# Bulk modulus, elastic constant C13 and density in a set of crystals of space group R-3m

This table holds calculated bulk modulus, elastic constant C13 and density for 10 crystals of space group R-3m. The method was PET-MAD-S 1.6, run in UPET.

| crystal | bulk modulus (GPa) | C13 (GPa) | density (g/cm³) |
|---|---|---|---|
| Ca4Li2ZnCd | 25.73 | 12.20 | 2.645 |
| Sr2AsBr | 30.20 | 17.21 | 4.148 |
| Mg4GaBi | 42.92 | 25.23 | 4.160 |
| Sr2InCdHg4 | 39.10 | 32.84 | 9.472 |
| SrPbCl4 | 40.96 | 34.96 | 4.227 |
| InCuTe2 | 57.21 | 39.61 | 7.263 |
| MgZnSe2 | 71.37 | 41.70 | 5.207 |
| Zn2TeSe | 68.07 | 44.27 | 6.650 |
| ScGaSb2 | 63.40 | 52.10 | 5.970 |
| NaLiCo2O4 | 149.27 | 64.87 | 5.094 |

The elastic constant C13 ranges from 12.20 GPa for Ca4Li2ZnCd to 64.87 GPa for NaLiCo2O4. Crystals with a higher elastic constant C13 tend to have a higher bulk modulus as well. The rule is not strict. Compare ScGaSb2 and MgZnSe2. ScGaSb2 has the higher elastic constant C13, 52.10 GPa against 41.70 GPa. But its bulk modulus, 63.40 GPa, is lower than the 71.37 GPa of MgZnSe2.